## Density of states near the Fermi level, surface energy and work function for a set of films with (100) faces

The data set covers 11 films with (100) faces. For each of them it gives the density of states near the Fermi level, surface energy and work function, calculated with PBE using GPAW.

\begin{tabular}{lrrrrr}
\hline
crystal & crystal structure & film & DOS within 0.2 eV of the Fermi level (states/eV per atom) & surface energy (J/m²) & work function (eV) \\
\hline
WP2(100) & C2/m & 3.7 Å & 0.581 & 1.486 & 4.71 \\
RhGe(100) & Pnma & 8.6 Å & 0.673 & 1.889 & 4.61 \\
MoP2(100) & C2/m & 14.9 Å & 0.355 & 1.448 & 4.59 \\
TiNbP2(100) & Imm2 & 8.3 Å & 0.925 & 2.411 & 4.54 \\
Mo3B2(100) & P4/mbm & 12.0 Å & 0.565 & 3.065 & 4.42 \\
Mn2SiGe(100) & P2\_1 & 13.9 Å & 0.639 & 1.490 & 4.30 \\
ZrZnAgC2(100) & I-4m2 & 8.1 Å & 0.298 & 0.721 & 4.15 \\
CaCu2Si2(100) & I4/mmm & 8.1 Å & 0.413 & 1.190 & 4.10 \\
NbMo5(100) & P2/m & 8.3 Å & 0.872 & 3.099 & 3.95 \\
CaPd2Ge2(100) & I4/mmm & 6.5 Å & 0.539 & 0.938 & 3.94 \\
TiW2(100) & C2/m & 3.9 Å & 1.356 & 2.852 & 3.87 \\
\hline
\end{tabular}

Of all entries, NbMo5(100) has the highest surface energy (3.099 J/m²) and ZrZnAgC2(100) the lowest (0.721 J/m²). Crystals with a higher surface energy mostly have a higher density of states near the Fermi level as well, though the rule does not hold for every pair. Not every pair follows this. Mo3B2(100) has a higher surface energy than RhGe(100), 3.065 J/m² against 1.889 J/m², yet its density of states near the Fermi level is lower: 0.565 states/eV per atom against 0.673 states/eV per atom. With a surface energy of 1.448 J/m² against 0.938 J/m² for CaPd2Ge2(100), MoP2(100) has the higher surface energy of the two. Here too the tendency fails, since the density of states near the Fermi level of MoP2(100) (0.355 states/eV per atom) is lower than that of CaPd2Ge2(100) (0.539 states/eV per atom). A mean surface energy of 2.537 J/m² is found for the 3 crystals that contain molybdenum, and one of 1.622 J/m² for all others.